### Results for point defects in crystals that contain indium: defect formation energy, outward shift of the neighbours and maximum shift of a host atom

For 10 point defects in crystals that contain indium, we calculated the defect formation energy, outward shift of the neighbours and maximum shift of a host atom with MACE-MPA-0, using MACE 0.3.16. The results are collected in the table.

```json
[
  {"crystal": "Ga5InAs6", "crystal structure": "Pmm2", "defect": "As vacancy (site 3 of 4), cell of 23 atoms", "defect formation energy (eV)": 2.23, "mean outward shift of neighbours (Å)": -0.395, "max. shift of a host atom (Å)": 0.98},
  {"crystal": "AlInO3", "crystal structure": "R32", "defect": "In vacancy, cell of 39 atoms", "defect formation energy (eV)": 6.35, "mean outward shift of neighbours (Å)": 0.107, "max. shift of a host atom (Å)": 0.41},
  {"crystal": "NaInSO", "crystal structure": "Pmm2", "defect": "O vacancy, cell of 31 atoms", "defect formation energy (eV)": 3.68, "mean outward shift of neighbours (Å)": -0.004, "max. shift of a host atom (Å)": 0.23},
  {"crystal": "InAlN2", "crystal structure": "I-42d", "defect": "Al vacancy, cell of 31 atoms", "defect formation energy (eV)": 8.78, "mean outward shift of neighbours (Å)": 0.222, "max. shift of a host atom (Å)": 0.22},
  {"crystal": "ScInN2", "crystal structure": "Pmm2", "defect": "N vacancy (site 2 of 6), cell of 23 atoms", "defect formation energy (eV)": 2.60, "mean outward shift of neighbours (Å)": 0.064, "max. shift of a host atom (Å)": 0.18},
  {"crystal": "YSc2InN4", "crystal structure": "I-4m2", "defect": "N vacancy (next to 1 In, 3 Sc and 2 Y), cell of 31 atoms", "defect formation energy (eV)": 2.58, "mean outward shift of neighbours (Å)": 0.067, "max. shift of a host atom (Å)": 0.17},
  {"crystal": "GaInAsP", "crystal structure": "I2_12_12_1", "defect": "P-on-Ga antisite, cell of 32 atoms", "defect formation energy (eV)": 1.84, "mean outward shift of neighbours (Å)": -0.076, "max. shift of a host atom (Å)": 0.11},
  {"crystal": "Ga2InCuO4", "crystal structure": "P-6m2", "defect": "Cu-on-Ga antisite, cell of 32 atoms", "defect formation energy (eV)": 3.42, "mean outward shift of neighbours (Å)": 0.054, "max. shift of a host atom (Å)": 0.07},
  {"crystal": "Sc2GaIn2N5", "crystal structure": "Cm", "defect": "In-on-Sc antisite (site 1 of 2), cell of 30 atoms", "defect formation energy (eV)": 4.57, "mean outward shift of neighbours (Å)": 0.037, "max. shift of a host atom (Å)": 0.06},
  {"crystal": "Mg3In", "crystal structure": "Cu3Au type", "defect": "In vacancy, cell of 31 atoms", "defect formation energy (eV)": 1.12, "mean outward shift of neighbours (Å)": -0.012, "max. shift of a host atom (Å)": 0.01}
]
```

With 8.78 eV, the defect formation energy of the Al vacancy in InAlN2 is the highest in this table. The defect formation energy of the In vacancy in Mg3In, 1.12 eV, is the lowest. On the whole, the outward shift of the neighbours rises with the defect formation energy: where the defect formation energy is higher, the outward shift of the neighbours is mostly larger too.

Not every pair fits. Take the O vacancy in NaInSO (defect formation energy 3.68 eV, outward shift of the neighbours -0.004 Å) and the N vacancy in YSc2InN4 (defect formation energy 2.58 eV, outward shift of the neighbours 0.067 Å): the O vacancy in NaInSO has the higher defect formation energy, yet its outward shift of the neighbours is smaller. The As vacancy in Ga5InAs6 is another exception. Its defect formation energy of 2.23 eV is higher than the value of 1.12 eV for the In vacancy in Mg3In, yet its outward shift of the neighbours, -0.395 Å, is smaller than that of the In vacancy in Mg3In (-0.012 Å). We treat the defects as neutral and take the pure elements as the source and sink for the exchanged atoms.